Below are the minimum direct gap and mean nearest-neighbour distance for 17 crystals of space group R3, calculated with LDA as implemented in CP2K. The mean atomic mass in the table is not a calculated result but follows directly from the formula. Calculations like these do not tell us whether all of these crystals can actually be made, and some of them exist only on paper.

| crystal | minimum direct gap (eV) | mean atomic mass (u) | mean nearest-neighbour distance (Å) |
|---|---|---|---|
| Sc2AlGaO6 | 4.90 | 28.26 | 1.922 |
| ScAl2GaO6 | 4.62 | 26.46 | 1.885 |
| Si3Ge3N8 | 3.61 | 29.59 | 1.750 |
| AlGa3O6 | 3.59 | 33.21 | 1.896 |
| Mg2TiSiO6 | 3.56 | 22.06 | 1.843 |
| Sc2GaInO6 | 3.32 | 37.04 | 2.006 |
| LaAlGa2O6 | 3.25 | 40.13 | 1.965 |
| Ti2ZnCdO6 | 3.16 | 36.95 | 1.910 |
| Mg5ZnS6 | 2.86 | 31.61 | 2.381 |
| YBiI6 | 2.72 | 132.41 | 2.988 |
| Mg5ZnO6 | 2.66 | 23.57 | 1.962 |
| AlBi3O6 | 2.31 | 74.99 | 2.046 |
| Mg5ZnSe6 | 2.11 | 55.06 | 2.503 |
| Sc2AlGaS6 | 1.76 | 37.90 | 2.386 |
| ZrMn2SnO6 | 1.16 | 41.58 | 2.033 |
| Si5Ge2SnC4 | 1.11 | 37.70 | 1.992 |
| Zn2SiGeSe6 | 0.36 | 70.53 | 2.387 |

Of all the entries, YBiI6 shows the largest mean nearest-neighbour distance (2.988 Å) and Si3Ge3N8 the smallest (1.750 Å). On the whole, a higher mean atomic mass goes along with a larger mean nearest-neighbour distance in this set. The trend breaks for LaAlGa2O6 relative to Mg5ZnS6, where a higher mean atomic mass (40.13 u rather than 31.61 u) comes with a mean nearest-neighbour distance that is smaller, namely 1.965 Å rather than 2.381 Å. A further case that does not fit is Si3Ge3N8 compared with Mg5ZnO6: even with the higher mean atomic mass of the two, 29.59 u against 23.57 u, Si3Ge3N8 shows a smaller mean nearest-neighbour distance of 1.750 Å, while Mg5ZnO6 sits at 1.962 Å. For Mg5ZnO6 1.962 Å, Mg5ZnS6 2.381 Å, Mg5ZnSe6 2.503 Å the mean nearest-neighbour distance goes up with each step down the group.